Lattice parameter a and density in crystals with the antifluorite structure

The table holds calculated lattice parameter a and density. It covers 6 crystals with the antifluorite structure. The calculations used SevenNet-l3i5 in SevenNet. Mean atomic mass comes from the chemical formula alone, not from the calculations.

| crystal | mean atomic mass (u) | a (Å) | density (g/cm³) |
|---|---|---|---|
| Ba2Si | 100.92 | 8.0748 | 3.82 |
| Li2Te | 47.16 | 6.5163 | 3.40 |
| Sr2Si | 67.78 | 7.6900 | 2.97 |
| Be2Si | 15.37 | 5.2828 | 2.08 |
| Mg2Si | 25.56 | 6.3606 | 1.98 |
| Ca2Si | 36.08 | 7.1707 | 1.95 |

The lattice parameter a and the mean atomic mass tend to rise together. A larger lattice parameter a usually comes with a higher mean atomic mass. An exception: Ca2Si has a larger lattice parameter a than Li2Te (7.1707 Å against 6.5163 Å). Its mean atomic mass is lower all the same (36.08 u against 47.16 u). One element moves down its group in the series Be2Si 5.2828 Å, Mg2Si 6.3606 Å, Ca2Si 7.1707 Å, Sr2Si 7.6900 Å, Ba2Si 8.0748 Å. The lattice parameter a increases at every step. The lattice parameter a ranges from 5.2828 Å for Be2Si to 8.0748 Å for Ba2Si.